Crystals that contain bismuth and their longitudinal speed of sound, volume per atom and density

Below are 19 crystals that contain bismuth with their longitudinal speed of sound, volume per atom and density. The values come from calculations with PBEsol, run in the unnamed code. The calculations do not give the mean atomic mass. The formula does.

```
crystal        structure  longitudinal speed of sound (km/s)  mean atomic mass (u)  volume per atom (Å³)  density (g/cm³)
AgPtBi2            P-3m1                               3.088                 180.2                 23.84           12.551
Gd2BiN            P4/nmm                               3.489                 134.4                 23.29            9.580
Bi3Sb                 Pm                               2.606                 187.2                 33.51            9.276
LuBi2ClO4         P4/mmm                               3.887                  86.5                 16.05            8.955
YBi3Se2O4           Amm2                               3.929                  93.8                 17.90            8.697
Gd4BiSbN4         P4/mmm                               2.913                 101.6                 20.52            8.221
LiCdBi            P4/nmm                               2.783                 109.4                 22.81            7.968
Bi2SeO6             Ccce                               4.663                  65.9                 13.80            7.929
TlBiS2          P6_3/mmc                               3.167                 119.4                 26.12            7.588
MgBi2O6           Pmn2_1                               4.742                  59.8                 13.36            7.433
Ba2Ag2BiAs         P-3m1                               3.319                 129.1                 29.41            7.285
Ga2InBi2P           P3m1                               3.255                 117.2                 29.47            6.604
ScGeBiTe4           Cmme                               3.526                 119.6                 30.57            6.495
Al4Bi3Sb            I4mm                               2.741                 107.1                 27.49            6.467
NaZr2BiO6             R3                               5.603                  51.0                 13.50            6.278
AlGaBiP             P3m1                               4.079                  84.2                 25.44            5.494
Li2In4Bi2SeS3         C2                               3.099                  88.9                 27.34            5.396
Sr2Ca2BiSbO         I4mm                               4.151                  86.0                 27.40            5.214
Ca6SnBiN2          Fm-3m                               5.201                  59.6                 22.67            4.367
```

Crystals with a higher longitudinal speed of sound mostly have a lower mean atomic mass. Compare Gd2BiN and Gd4BiSbN4. Gd2BiN has a higher longitudinal speed of sound, 3.489 km/s against 2.913 km/s. Yet its mean atomic mass is higher, 134.4 u against 101.6 u. A further exception is Ba2Ag2BiAs compared with Al4Bi3Sb. The longitudinal speed of sound of Ba2Ag2BiAs is higher, 3.319 km/s compared with 2.741 km/s. Yet its mean atomic mass, 129.1 u, is higher than the 107.1 u of Al4Bi3Sb. The longitudinal speed of sound is highest for NaZr2BiO6 (5.603 km/s) and lowest for Bi3Sb (2.606 km/s).